### Table: mean nearest-neighbour distance, formation energy and density for crystals that contain arsenic

Below are 13 crystals that contain arsenic with their mean nearest-neighbour distance, formation energy and density. The values were calculated with LDA, using SIESTA 5.4.2. The mean atomic mass in the table is not a calculated result. It follows from the formula.

```
crystal               mean nearest-neighbour distance (Å)  formation energy (eV/atom)  mean atomic mass (u)  density (g/cm³)
CdSnAsP (I2_12_12_1)                                2.549                     -0.0592                  84.3            5.369
ScIn2Bi2As (P-6m2)                                  2.715                     -0.1608                 127.9            6.312
B3BiAs2 (P3m1)                                      2.100                      0.3461                  65.2            6.901
SbAsTeSe2 (P2/m)                                    2.779                     -0.1233                  96.4            6.161
Al4AsPN2 (Imm2)                                     2.095                      0.0820                  30.2            2.648
NiAs (NiAs type)                                    2.404                     -0.2472                  66.8            8.145
Ag2PbAsP (P4mm)                                     2.690                      0.2828                 105.8            7.624
In5As3P2 (R3m)                                      2.572                     -0.2128                  86.1            5.348
Li2AuAsTe4 (P-42m)                                  2.646                     -0.1537                  99.5            5.717
Ga2BSbAs2 (P3m1)                                    2.286                     -0.0631                  70.3            5.607
Ge2As2O5 (P-3m1)                                    2.194                     -0.9644                  41.7            5.505
CaMg2BiAs (P3m1)                                    2.794                     -0.7752                  74.5            4.882
Cd2Sn2As3P (C2)                                     2.557                     -0.0649                  89.7            5.564
```

- Of the crystals in the table, CaMg2BiAs has the largest mean nearest-neighbour distance, 2.794 Å, and Al4AsPN2 the smallest mean nearest-neighbour distance, 2.095 Å.
- Crystals with a larger mean nearest-neighbour distance mostly have a higher mean atomic mass as well, though not without exceptions.
- CaMg2BiAs and Li2AuAsTe4 go against this. The mean nearest-neighbour distance of CaMg2BiAs is larger (2.794 Å against 2.646 Å), but its mean atomic mass is lower (74.5 u against 99.5 u).
- SbAsTeSe2 and Ag2PbAsP do not fit the tendency either. With 2.779 Å, the mean nearest-neighbour distance of SbAsTeSe2 is larger than the 2.690 Å of Ag2PbAsP, but the mean atomic mass of SbAsTeSe2 is lower, at 96.4 u against 105.8 u.